**Point defects in crystals that contain silicon: change in volume per atom and distance to the site's neighbours**

We calculated the change in volume per atom and distance to the site's neighbours of 11 point defects in crystals that contain silicon with PBE+D3, using CP2K. The results are collected in the table.

| crystal | crystal structure | defect | change in volume (%) | mean distance to neighbours (Å) |
|---|---|---|---|---|
| SiGe4Sn | P3m1 | Al-doped, cell of 24 atoms | 0.3 | 2.50 |
| Si3Ge3N8 | R3 | S-doped, cell of 28 atoms | 5.1 | 2.21 |
| CaSi | Cmcm | 25% Sb | 5.8 | 2.82 |
| SiSn | R3m | 4.76% Al | 0.3 | 2.66 |
| Li2Si | R-3m | Zn-doped, cell of 24 atoms | -1.7 | 2.81 |
| Si4Ge3Sn2C3 | P3m1 | In-doped, cell of 36 atoms | -0.6 | 2.29 |
| Si5SnC6 | Cm | P-doped, cell of 24 atoms | 5.0 | 2.24 |
| CaAlSi | P-6m2 | Sn-doped, cell of 24 atoms | 2.6 | 2.57 |
| Si3GeC2 | I-4m2 | Bi-doped, cell of 30 atoms | 5.4 | 2.47 |
| Si3Ge4Sn2C | Imm2 | 25% Bi | 8.0 | 2.71 |
| SiC | Cmc2_1 | 25% N, −1% biaxial strain in the (10-10) plane | -0.5 | 1.89 |

The largest change in volume per atom in the table was found for Si3Ge4Sn2C with 25% Bi, at 8.0 %. The smallest change in volume per atom was that of Zn-doped Li2Si, at -1.7 %. No clear trend linked the change in volume per atom to the distance to the site's neighbours in this set of crystals.